# Calculated elastic constant C33, longitudinal speed of sound, elastic constant C12 and minimum optical phonon frequency of crystals that contain sodium

With PBEsol in GPAW 26.7.0, the elastic constant C33, longitudinal speed of sound, elastic constant C12 and minimum optical phonon frequency were calculated for 13 crystals that contain sodium. The table collects the results.

```
crystal     structure  C33 (GPa)  longitudinal speed of sound (km/s)  C12 (GPa)  min. optical phonon at Γ (cm⁻¹)
BaNaVF6          P312      66.53                               4.545         42                             39.3
NaLi5Bi2         P3m1      53.04                               3.331         14                             37.4
NaTlSe2          R-3m      52.49                               3.081         35                             53.0
NaGe2       CdI2 type      33.75                               3.762         29                            113.8
NaLiHgTe2       P-4m2      47.56                               2.926         16                             31.7
NaLi5As2         P3m1      62.24                               5.167         18                             74.5
NaMg2AlSe4      I-42m      34.93                               4.045         35                             63.0
NaLiCu2Se2       P4mm      34.63                               3.518         12                             63.8
Na3Bi        P6_3/mmc      43.36                               2.967         14                             33.0
KNaTe          P4/nmm      30.02                               3.180          6                             58.9
NaGaS2         I4/mcm     133.08                               4.286         32                             78.9
Na6SeS2        I4/mmm      52.65                               4.869         18                             80.3
Na2Mg2SbP        P4mm      62.44                               4.567          7                             70.9
```

At the top end of the longitudinal speed of sound range stands NaLi5As2 with 5.167 km/s. The bottom end is NaLiHgTe2 with 2.926 km/s. Crystals with a higher longitudinal speed of sound mostly have a higher minimum optical phonon frequency as well, though the rule does not hold for every pair. One exception is BaNaVF6: its longitudinal speed of sound is higher than that of NaLiCu2Se2 (4.545 km/s against 3.518 km/s), yet its minimum optical phonon frequency is lower, at 39.3 cm⁻¹ against 63.8 cm⁻¹.